The table below collects the calculated degree of spin polarisation near the Fermi level and net spin moment per atom of 6 crystals that contain cobalt, obtained with r2SCAN+rVV10 in VASP. The structures used here had been relaxed beforehand with rev-vdW-DF2. Unlike the other columns, the mean atomic mass comes from the formula, not from the calculations.

```
crystal    structure  mean atomic mass (u)  degree of spin polarisation (%)  net moment per atom (μB)
Co2NF            R3m                 37.72                             13.3                      0.67
CoH2O2         P-3m1                 18.59                            100.0                      0.60
Co2SeI2O        Pmm2                 77.77                             12.3                      0.46
CoIrSb2O6       P4mm                 59.07                             66.2                      0.37
CoRuSb2O6       P4mm                 49.95                             60.8                      0.36
VCoTe4         P-6m2                103.38                             36.4                      0.17
```

A larger net spin moment per atom is, for the most part, accompanied by a lower mean atomic mass. For Co2SeI2O, the net spin moment per atom of 0.46 μB exceeds the 0.36 μB of CoRuSb2O6, yet its mean atomic mass is higher, 77.77 u against 49.95 u, contrary to the trend.